Computed surface energy and mean nearest-neighbour distance of selected films that contain ruthenium

The table lists the surface energy and mean nearest-neighbour distance of 8 films that contain ruthenium, calculated with MACE-MPA-0 in MACE.

```
crystal,crystal structure,film,surface energy (J/m²),mean nearest-neighbour distance (Å)
NiRuSi4(101),P4/mmm,6.3 Å,1.12,2.333
NiIrRu2Ge2(001),P-4m2,12.5 Å,1.56,2.516
Al3Ru2(001),I4/mmm,21.4 Å,1.45,2.546
Hf2NiRu(110),P4/mmm,4.5 Å,1.68,2.575
PdRu3(111),Cu3Au type,4.4 Å,1.91,2.591
IrRu(001),Pmmn,9.5 Å,3.53,2.620
TaNbRu2(110),P4/mmm,4.3 Å,2.07,2.625
TiRu(110),CsCl type,6.5 Å,2.44,2.642
```

Of the crystals listed, TiRu(110) has the largest mean nearest-neighbour distance, at 2.642 Å, and NiRuSi4(101) the smallest, at 2.333 Å. Crystals with a larger mean nearest-neighbour distance tend to have a higher surface energy as well, though not without exceptions. One departure from this is found for Al3Ru2(001) compared with NiIrRu2Ge2(001). The mean nearest-neighbour distance is larger for Al3Ru2(001) (2.546 Å against 2.516 Å), but the surface energy is lower (1.45 J/m² against 1.56 J/m²). For IrRu(001) (2.620 Å) and TaNbRu2(110) (2.625 Å), the mean nearest-neighbour distance is nearly the same, whereas the surface energy is 3.53 J/m² for the former and 2.07 J/m² for the latter.